Table of band gaps for crystals of three elements

Quantum ESPRESSO 7.5 was used with revPBE to calculate the band gaps of the 14 crystals of three elements tabulated below. Geometry relaxation was done separately with PBEsol, and the resulting structures were used as they stood. The mean atomic mass is not a calculated result. It follows directly from the chemical formula.

| crystal | structure | band gap (eV) | mean atomic mass (u) |
|---|---|---|---|
| Hf3W2N5 | R-3m | 0.0 | 97 |
| Ga4AsN3 | P-43m | 0.0 | 49 |
| Si21GeSn2 | Cm | 0.3 | 37 |
| ScNbO4 | Pc | 2.8 | 34 |
| Si2GeO6 | C222 | 4.8 | 25 |
| LiNbS3 | R3c | 0.7 | 39 |
| ScGaO3 | R3c | 4.1 | 33 |
| Ni2PdPt | Cmmm | 0.0 | 105 |
| GaIn3O6 | R3 | 1.5 | 51 |
| LaYO3 | P-3m1 | 3.8 | 55 |
| GaInO3 | R32 | 1.8 | 47 |
| ScHfCo4 | F-43m | 0.0 | 77 |
| HfPdSi | Pnma | 0.0 | 104 |
| ScGaO3 | R-3 | 4.4 | 33 |

On the whole, band gap and mean atomic mass move in opposite directions: where the band gap is larger, the mean atomic mass tends to be lower. The trend does not hold for LaYO3 and Si21GeSn2. Although LaYO3 has the larger band gap of the two (3.8 eV versus 0.3 eV), its mean atomic mass of 55 u is higher than that of Si21GeSn2 (37 u). The 7 crystals that contain oxygen have a mean band gap of 3.3 eV. For the remaining entries the mean is 0.1 eV.

Users should expect the revPBE band gaps to be smaller, as a rule, than measured values.